For 8 crystals that contain silver, the table gives the mean nearest-neighbour distance and density as calculated with PET-MAD-S 1.6+D3(BJ) in UPET. The mean atomic mass is fixed by the formula and needs no calculation.

```json
[
  {"crystal": "CoAgO2", "structure": "R-3m", "mean atomic mass (u)": 49.7, "mean nearest-neighbour distance (Å)": 2.0644, "density (g/cm³)": 8.10},
  {"crystal": "AlInAg2W4O16", "structure": "P2", "mean atomic mass (u)": 56.2, "mean nearest-neighbour distance (Å)": 1.8769, "density (g/cm³)": 7.81},
  {"crystal": "AgI", "structure": "zinc blende", "mean atomic mass (u)": 117.4, "mean nearest-neighbour distance (Å)": 2.8245, "density (g/cm³)": 5.62},
  {"crystal": "Ag2IBr", "structure": "R3m", "mean atomic mass (u)": 105.6, "mean nearest-neighbour distance (Å)": 2.7237, "density (g/cm³)": 5.45},
  {"crystal": "GaInAg2S4", "structure": "I-42m", "mean atomic mass (u)": 66.1, "mean nearest-neighbour distance (Å)": 2.3711, "density (g/cm³)": 4.86},
  {"crystal": "ScAgBr4", "structure": "P2/m", "mean atomic mass (u)": 78.7, "mean nearest-neighbour distance (Å)": 2.6763, "density (g/cm³)": 4.61},
  {"crystal": "K4Ag2BiAs", "structure": "Amm2", "mean atomic mass (u)": 82.0, "mean nearest-neighbour distance (Å)": 3.0113, "density (g/cm³)": 4.31},
  {"crystal": "AgBF4", "structure": "Cmcm", "mean atomic mass (u)": 32.4, "mean nearest-neighbour distance (Å)": 1.5781, "density (g/cm³)": 4.12}
]
```

With 3.0113 Å, K4Ag2BiAs tops the table in mean nearest-neighbour distance, and AgBF4 comes last with 1.5781 Å. The data show a broad trend in which the mean atomic mass is higher where the mean nearest-neighbour distance is larger. CoAgO2 departs from this trend: its mean nearest-neighbour distance is larger than that of AlInAg2W4O16 (2.0644 Å against 1.8769 Å), yet its mean atomic mass is lower (49.7 u against 56.2 u).